### Work function and net spin moment per atom of films that contain manganese

Each row of the table is one of 12 films that contain manganese, and the columns give the work function and net spin moment per atom. These values were obtained by calculation with PBE in SIESTA. The geometry of each crystal comes from an earlier relaxation with PBEsol, a separate method.

| crystal | crystal structure | film | work function (eV) | net moment per atom (μB) |
|---|---|---|---|---|
| NaMnH4(010) | Cmmm | 10.2 Å | 4.27 | 0.48 |
| MgMnGe(001) | – | 13 Å, Mg at the surface | 3.02 | 0.67 |
| MnAlGe(001) | P4/nmm | 17.5 Å | 4.46 | 0.70 |
| MnMo(010) | Cmmm | 8.5 Å | 4.23 | 0.81 |
| Mn2NiAuSb2(11-20) | R3m | 6.4 Å | 4.30 | 1.41 |
| VMnNiPd(110) | – | 8 Å, V at the surface | 4.21 | 1.56 |
| Mn3Sn(0001) | P6_3/mmc | 8.5 Å | 4.19 | 1.68 |
| Mn2Cu3(100) | C2/m | 3.7 Å | 3.83 | 1.70 |
| MnFe2(001) | Fmmm | 5.9 Å | 4.59 | 1.81 |
| MnCrTe2(10-10) | P-3m1 | 7.1 Å | 4.35 | 1.90 |
| Mn3AuPd2(010) | Cmmm | 6.0 Å | 4.18 | 2.25 |
| MnSe(001) | rock salt | 13.1 Å | 3.92 | 2.29 |

Plotting work function against net spin moment per atom for these crystals would give no clear trend. The largest net spin moment per atom belongs to MnSe(001) (2.29 μB), the smallest to NaMnH4(010) (0.48 μB).